For 8 zinc vacancies in crystals that contain oxygen, the outward shift of the neighbours, maximum shift of a host atom and defect formation energy were calculated with PET-OMat-S, using UPET 0.3.1. The values are given in the table below.

```
crystal    crystal structure                                      defect  mean outward shift of neighbours (Å)  max. shift of a host atom (Å)  defect formation energy (eV)
TiZn2O4               P4_322  Zn vacancy (6-fold site), cell of 27 atoms                                  0.14                          0.272                           4.6
MgZnO2                  P3m1                Zn vacancy, cell of 35 atoms                                  0.21                          0.268                           5.6
MgZn4O5                 Imm2  Zn vacancy (site 2 of 2), cell of 29 atoms                                  0.22                          0.236                           5.4
MgZnCd2O4               P3m1                Zn vacancy, cell of 31 atoms                                  0.25                          0.283                           5.5
MgZnGe2O6             Pmc2_1                Zn vacancy, cell of 39 atoms                                  0.12                          0.227                           5.2
Zn4SiSnO8                I-4                Zn vacancy, cell of 27 atoms                                  0.11                          0.213                           6.0
MgZn4CdO6               P3m1  Zn vacancy (site 1 of 4), cell of 35 atoms                                  0.38                          0.431                           5.1
MgZn3O4                  R3m  Zn vacancy (site 3 of 3), cell of 31 atoms                                  0.19                          0.194                           5.4
```

The smallest maximum shift of a host atom is obtained for the Zn vacancy in MgZn3O4, with 0.194 Å, and the largest for the Zn vacancy in MgZn4CdO6, with 0.431 Å. For most entries, a larger maximum shift of a host atom is accompanied by a larger outward shift of the neighbours. An exception is found in the Zn vacancy in TiZn2O4 and the Zn vacancy in MgZn4O5: the Zn vacancy in TiZn2O4 has the larger maximum shift of a host atom of the two (0.272 Å against 0.236 Å), yet its outward shift of the neighbours is smaller than that of the Zn vacancy in MgZn4O5 (0.14 Å against 0.22 Å). The tendency is also not followed by the Zn vacancy in MgZnGe2O6 and the Zn vacancy in MgZn3O4. For the Zn vacancy in MgZnGe2O6, the maximum shift of a host atom (0.227 Å) is larger than for the Zn vacancy in MgZn3O4 (0.194 Å), but the outward shift of the neighbours (0.12 Å) is smaller than for the Zn vacancy in MgZn3O4 (0.19 Å). All defects were treated as neutral. Their energies are given for atoms exchanged with the pure elements.